## Calculated electron affinity and band gap of films that contain beryllium

The table lists the electron affinity and band gap of 9 films that contain beryllium, calculated with LDA in GPAW. All structures used here had previously been relaxed with PBE.

| crystal | crystal structure | film | electron affinity (eV) | band gap (eV) |
|---|---|---|---|---|
| ZnBe3O4(010) | Amm2 | 6.8 Å | 4.33 | 0.4 |
| BeGeAsP(11-20) | R3m | 3.8 Å | 4.64 | 1.1 |
| BeCdHgTe3(11-20) | P3m1 | 8.9 Å | 4.30 | 1.2 |
| ZnBe3TeSe2S(010) | Cm | 15.2 Å | 4.21 | 1.7 |
| ZnBeO2(11-20) | P3m1 | 5.9 Å | 4.02 | 2.5 |
| Be3Se2O(11-20) | – | 11 Å, O at the surface | 1.91 | 3.1 |
| BeSe(11-20) | – | 11 Å, Se at the surface | 2.05 | 4.2 |
| Be3Se2S(11-20) | – | 11 Å, S at the surface | 1.84 | 4.3 |
| BeO(100) | P4_2/mnm | 7.0 Å | 0.39 | 6.6 |

In the table, the largest electron affinity belongs to BeGeAsP(11-20) (4.64 eV) and the smallest electron affinity to BeO(100) (0.39 eV). As a tendency, crystals whose band gap is larger have a smaller electron affinity. The tendency does not hold for BeGeAsP(11-20) and ZnBe3O4(010): the band gap of BeGeAsP(11-20) is larger (1.1 eV against 0.4 eV), but its electron affinity, 4.64 eV, is larger than that of ZnBe3O4(010), 4.33 eV. For the 3 crystals that contain zinc, the electron affinity averages 4.19 eV. The remaining crystals average 2.52 eV.